**Mean nearest-neighbour distance, Poisson's ratio and transverse speed of sound for crystals of two elements**

Here we collect 12 crystals of two elements. For each one the table gives the mean nearest-neighbour distance, Poisson's ratio and transverse speed of sound, calculated with PET-OMAD-S using UPET 0.3.1.

```
crystal,structure,mean nearest-neighbour distance (Å),Poisson's ratio,transverse speed of sound (km/s)
AlAg,I4_1/amd,2.81,0.40,1.716
ZnO,wurtzite,1.97,0.38,2.591
LiCu,P4/mmm,2.52,0.38,1.806
La2S3,P-3m1,2.85,0.36,1.866
NiTe,NiAs type,2.62,0.35,2.052
ZrW2,cubic Laves,2.83,0.34,2.278
NbW2,cubic Laves,2.78,0.34,2.429
AlOs,CsCl type,2.59,0.29,2.891
Ba3Si2,P4_32_12,2.97,0.28,1.841
SrPb,Cmcm,3.27,0.25,1.515
Li2S,antifluorite,2.45,0.17,4.300
Be5Pt,F-43m,2.22,0.17,4.342
```

SrPb comes out on top in mean nearest-neighbour distance, at 3.27 Å, while ZnO sits at the bottom with 1.97 Å. Crystals with a larger mean nearest-neighbour distance tend to have a lower transverse speed of sound, though not in every case. Compare ZrW2 with LiCu: ZrW2 has a larger mean nearest-neighbour distance (2.83 Å versus 2.52 Å), and still its transverse speed of sound of 2.278 km/s is higher than the 1.806 km/s of LiCu.